### Formation energy, mean nearest-neighbour distance and band gap for a set of crystals of space group I2_12_12_1

This table gives the formation energy, mean nearest-neighbour distance and band gap of 11 crystals of space group I2_12_12_1. The figures were calculated, using LDA within CP2K 2026.2. Bear in mind that the mean atomic mass is a property of the formula alone and not an output of the calculations.

```
crystal   formation energy (eV/atom)  mean atomic mass (u)  mean nearest-neighbour distance (Å)  band gap (eV)
SiGeSnN4                     -0.5978                 39.35                                 1.79          2.116
MgSiAsP                      -0.3425                 39.57                                 2.34          1.301
GaAgSeS                      -0.5076                 72.16                                 2.36          0.509
InCuAsCl                     -0.2909                 72.18                                 2.39          0.000
MgGeAsP                      -0.2633                 50.71                                 2.40          1.249
CdAsP                        -0.0367                 72.77                                 2.41          0.458
Zn2HgSe3                     -0.3869                 94.71                                 2.49          0.000
InAgSeS                      -0.4382                 83.43                                 2.50          0.000
MgSnAsP                      -0.2769                 62.23                                 2.53          0.987
Cd2SeS                       -0.5970                 83.96                                 2.54          0.585
MgPbAsP                      -0.1368                 84.35                                 2.56          0.317
```

Down the group, the band gap falls steadily: MgSiAsP 1.301 eV, MgGeAsP 1.249 eV, MgSnAsP 0.987 eV, MgPbAsP 0.317 eV. The mean atomic mass and the band gap tend to move in opposite directions: a higher mean atomic mass mostly goes with a smaller band gap. Compare Cd2SeS with InCuAsCl. The mean atomic mass is 83.96 u for Cd2SeS and 72.18 u for InCuAsCl, so Cd2SeS has the higher mean atomic mass, but its band gap is larger: 0.585 eV against 0.000 eV. Of the crystals in the table, 4 contain selenium. Their band gap averages 0.273 eV, against 0.918 eV for the others.